For 10 silicon vacancies in crystals that contain oxygen, we calculate the maximum atomic spin moment and gap between filled and empty levels with PBEsol, running the calculations in GPAW, and collect the results in the table below.

| crystal | crystal structure | defect | max. spin moment of an atom (μB) | gap between filled and empty levels (eV) |
|---|---|---|---|---|
| SiGeO4 | C222_1 | Si vacancy, cell of 23 atoms | 0.601 | 1.2 |
| SiO2 | P2_1 | Si vacancy (site 1 of 2), cell of 35 atoms | 0.562 | 1.0 |
| Si3SnO8 | C2 | Si vacancy (site 2 of 2), cell of 23 atoms | 0.558 | 0.8 |
| HfSi2GeO8 | I-4 | Si vacancy (site 1 of 2), cell of 23 atoms | 0.419 | 0.5 |
| MgZnSiO4 | I2_12_12_1 | Si vacancy, cell of 27 atoms | 0.460 | 0.2 |
| Si2CO6 | C2 | Si vacancy, cell of 35 atoms | 0.545 | 0.1 |
| MgSiO3 | C2/m | Si vacancy, cell of 29 atoms | 0.190 | 0.0 |
| SnSiO4 | P-42_1m | Si vacancy, cell of 23 atoms | 0.383 | 0.0 |
| ScInSi2O7 | C2 | Si vacancy, cell of 32 atoms | 0.533 | 0.0 |
| Si3Bi4O12 | I-43d | Si vacancy, cell of 37 atoms | 0.406 | 0.0 |

Crystals with a larger maximum atomic spin moment mostly have a larger gap between filled and empty levels as well. Compare the Si vacancy in Si2CO6 with the Si vacancy in HfSi2GeO8. The maximum atomic spin moment is larger for the Si vacancy in Si2CO6, 0.545 μB against 0.419 μB, and still the gap between filled and empty levels of the Si vacancy in Si2CO6 is smaller: 0.1 eV against 0.5 eV.